**Table of outward shift of the neighbours, defect formation energy and maximum gap near the Fermi level for point defects in crystals that contain zinc**

The table holds calculated outward shift of the neighbours, defect formation energy and maximum gap near the Fermi level. It covers 7 point defects in crystals that contain zinc. The calculations used r2SCAN+D3(BJ)-ATM in the unnamed code.

```
crystal       crystal structure                                                                                       defect  mean outward shift of neighbours (Å)  defect formation energy (eV)  max. gap near the Fermi level (eV)
ZnSn3O4                     P-1                                                   Sn vacancy (site 2 of 3), cell of 31 atoms                                   0.2                           2.5                                 1.3
Mg4ZnHgSe2S4                 Cm                                                   Mg vacancy (site 3 of 4), cell of 23 atoms                                   0.2                           4.8                                 1.4
ScZnAlO4                    R3m  O vacancy (next to 1 Al and 3 Sc), −3% biaxial strain in the (0001) plane, cell of 27 atoms                                   0.0                           7.3                                 2.2
Mg2Zn4Te5Se                P3m1                                            Zn-on-Mg antisite (site 1 of 2), cell of 36 atoms                                  -0.1                           0.9                                 1.3
Zn2BiSbO6                   R-3                                                                 Zn vacancy, cell of 39 atoms                                   0.2                           4.9                                 2.7
ZnS                      P6_3mc                                                    S vacancy (site 1 of 2), cell of 31 atoms                                  -0.2                           2.2                                 2.0
Mg2ZnO3                   P-3m1                                          O vacancy (next to 3 Mg and 3 Zn), cell of 23 atoms                                   0.0                           5.9                                 2.5
```

The defect formation energy is highest for the O vacancy in ScZnAlO4, 7.3 eV, and lowest for the Zn-on-Mg antisite in Mg2Zn4Te5Se, 0.9 eV. There is a positive tendency. Where the defect formation energy is higher, the maximum gap near the Fermi level is mostly larger too. An exception: the O vacancy in ScZnAlO4 has a higher defect formation energy than the Zn vacancy in Zn2BiSbO6 (7.3 eV against 4.9 eV). Its maximum gap near the Fermi level is smaller all the same (2.2 eV against 2.7 eV). Crystals that contain oxygen: 4 entries, mean defect formation energy 5.2 eV. All others: mean defect formation energy 2.6 eV. We treat neutral defects only. The reference for exchanged atoms is the pure elements.